Using SevenNet-0+D3(BJ) in SevenNet 0.13.0, we calculated the mean nearest-neighbour distance, lattice parameter c and density of 10 crystals of space group I4/m that contain oxygen, and the results are listed below. The mean atomic mass is not a calculated result. It follows directly from the formula.

<table>
<tr><th>crystal</th><th>mean nearest-neighbour distance (Å)</th><th>c (Å)</th><th>mean atomic mass (u)</th><th>density (g/cm³)</th></tr>
<tr><td>Sr2NiSeO6</td><td>2.01</td><td>7.8087</td><td>40.9</td><td>5.8</td></tr>
<tr><td>Sr2NiTeO6</td><td>2.08</td><td>8.0577</td><td>45.8</td><td>6.1</td></tr>
<tr><td>Sr2TiSnO6</td><td>2.10</td><td>8.0802</td><td>43.8</td><td>5.7</td></tr>
<tr><td>Sr2HfTiO6</td><td>2.11</td><td>8.0880</td><td>49.8</td><td>6.4</td></tr>
<tr><td>Sr2ZrTiO6</td><td>2.11</td><td>8.1519</td><td>41.0</td><td>5.2</td></tr>
<tr><td>Sr2TiPbO6</td><td>2.11</td><td>8.2730</td><td>52.6</td><td>6.6</td></tr>
<tr><td>Sr2HfSnO6</td><td>2.18</td><td>8.2818</td><td>56.8</td><td>7.0</td></tr>
<tr><td>Sr2NbBiO6</td><td>2.16</td><td>8.6299</td><td>57.3</td><td>6.4</td></tr>
<tr><td>Ba2NbBiO6</td><td>2.20</td><td>8.7220</td><td>67.3</td><td>7.0</td></tr>
<tr><td>Ba2AgSbO6</td><td>2.17</td><td>9.1984</td><td>60.0</td><td>6.7</td></tr>
</table>

The largest lattice parameter c in the table belongs to Ba2AgSbO6 (9.1984 Å). The smallest lattice parameter c belongs to Sr2NiSeO6 (7.8087 Å). In most cases, the crystals with a larger mean nearest-neighbour distance also show a larger lattice parameter c. Exceptions exist. For Sr2HfSnO6, the mean nearest-neighbour distance is 2.18 Å and the lattice parameter c 8.2818 Å, for Sr2NbBiO6 they are 2.16 Å and 8.6299 Å, so the mean nearest-neighbour distance of Sr2HfSnO6 is larger while its lattice parameter c is smaller.